# Band gap, density of states near the Fermi level and surface energy: films that contain scandium

Each of the 19 films that contain scandium in this table has its band gap, density of states near the Fermi level and surface energy given, calculated with PBEsol in VASP 6.6.1.

| crystal | crystal structure | film | band gap (eV) | DOS within 0.2 eV of the Fermi level (states/eV per atom) | surface energy (J/m²) |
|---|---|---|---|---|---|
| Sc2Pt3Si2(010) | Pbam | 8.7 Å | 0.000 | 0.49 | 2.0 |
| ScZn(110) | CsCl type | 14.0 Å | 0.000 | 1.11 | 1.5 |
| ScSi(001) | Cmcm | 9.1 Å | 0.000 | 0.52 | 1.6 |
| ScVB2(010) | P2_1/m | 7.6 Å | 0.000 | 0.74 | 2.9 |
| ScTaGa2As2(110) | F222 | 8.8 Å | 0.000 | 0.28 | 0.9 |
| ScZnPd(100) | Cmcm | 8.5 Å | 0.000 | 0.74 | 1.6 |
| Sc3In(111) | Cu3Au type | 7.7 Å | 0.000 | 1.64 | 1.3 |
| MgSc2Al(110) | Heusler | 4.9 Å | 0.000 | 1.52 | 1.4 |
| YSc(11-20) | WC type | 10.3 Å | 0.000 | 2.02 | 1.2 |
| Sc2ZnPt(110) | Heusler | 6.9 Å | 0.000 | 0.89 | 1.4 |
| ScP(001) | rock salt | 10.5 Å | 0.000 | 0.14 | 0.9 |
| ScGe(110) | Cmcm | 11.1 Å | 0.000 | 0.56 | 1.8 |
| ScIr3(111) | Cu3Au type | 4.5 Å | 0.000 | 1.07 | 2.3 |
| ScSe(001) | rock salt | 21.6 Å | 0.000 | 0.57 | 0.4 |
| ScHf5(10-10) | P-62m | 19.1 Å | 0.000 | 0.79 | 2.2 |
| LiSc(110) | P4/mmm | 12.5 Å | 0.000 | 1.44 | 0.9 |
| ScTe(10-10) | NiAs type | 7.0 Å | 0.000 | 0.68 | 0.7 |
| Sc2CuGeN4(11-20) | P-6m2 | 5.1 Å | 0.000 | 0.31 | 1.2 |
| Sc3CoC4(100) | Immm | 8.5 Å | 0.000 | 0.60 | 2.4 |

Between the surface energy and the density of states near the Fermi level there is no clear pattern here. The surface energy ranges from 0.4 J/m² for ScSe(001) up to 2.9 J/m² for ScVB2(010).